Calculated values of Poisson's ratio, heat capacity at 300 K and entropy at 298 K for 6 crystals that contain chlorine follow. Method: r2SCAN, program: VASP 6.6.1.

| crystal | structure | Poisson's ratio | isobaric heat capacity at 300 K (J/(K·mol of atoms)) | entropy at 298 K (J/(K·mol of atoms)) |
|---|---|---|---|---|
| CaCl2 | fluorite | 0.3462 | 24.8 | 35 |
| CaCl2 | Pbcn | 0.3362 | 23.8 | 36 |
| CaCl2 | Pnnm | 0.2687 | 24.0 | 36 |
| K2NiCl4 | P4/mmm | 0.2466 | 24.4 | 37 |
| K2PdCl4 | P4/mmm | 0.2521 | 24.8 | 38 |
| K2PtCl4 | P4/mmm | 0.2552 | 24.7 | 39 |

- The Poisson's ratio ranges from 0.2466 for K2NiCl4 to 0.3462 for CaCl2 (fluorite).
- As a rule, the entries with higher Poisson's ratios show lower entropies at 298 K.
- Counterexample: K2PtCl4, Poisson's ratio 0.2552, entropy at 298 K 39 J/(K·mol of atoms), against K2NiCl4, Poisson's ratio 0.2466, entropy at 298 K 37 J/(K·mol of atoms). The Poisson's ratio is higher for K2PtCl4, the entropy at 298 K higher.
- Down one group, with only one element changed, the Poisson's ratio rises at each step: K2NiCl4 0.2466, K2PdCl4 0.2521, K2PtCl4 0.2552.